### Calculated work function and density of states near the Fermi level of films with (100) faces

Using revPBE in GPAW 26.7.0, we calculate the work function and density of states near the Fermi level for each of 9 films with (100) faces. The table shows the values. We relax the crystal structures with PBEsol before these calculations.

\begin{tabular}{lrrrr}
\hline
crystal & crystal structure & film & work function (eV) & DOS within 0.2 eV of the Fermi level (states/eV per atom) \\
\hline
WMoSi4(100) & C2/m & 15.7 Å & 4.40 & 0.292 \\
ZrNiSi2(100) & Pmn2\_1 & 7.7 Å & 3.91 & 0.339 \\
InPt2As(100) & Pmn2\_1 & 7.4 Å & 4.42 & 0.379 \\
TiPtSi2(100) & Pmn2\_1 & 8.1 Å & 4.32 & 0.466 \\
In6Sn(100) & C2/m & 11.2 Å & 3.79 & 0.573 \\
ZrWTe8(100) & P422 & 13.0 Å & 4.49 & 0.585 \\
TaNbAsP(100) & Imm2 & 8.4 Å & 4.61 & 0.613 \\
ZrCo2Si2(100) & I4/mmm & 5.6 Å & 4.37 & 1.054 \\
Co3Cu(100) & I4/mmm & 7.0 Å & 3.94 & 1.122 \\
\hline
\end{tabular}

WMoSi4(100) gives the lowest density of states near the Fermi level we find in this table, 0.292 states/eV per atom, while Co3Cu(100) gives the highest density of states near the Fermi level, 1.122 states/eV per atom. In this table, work function and density of states near the Fermi level show no clear relation.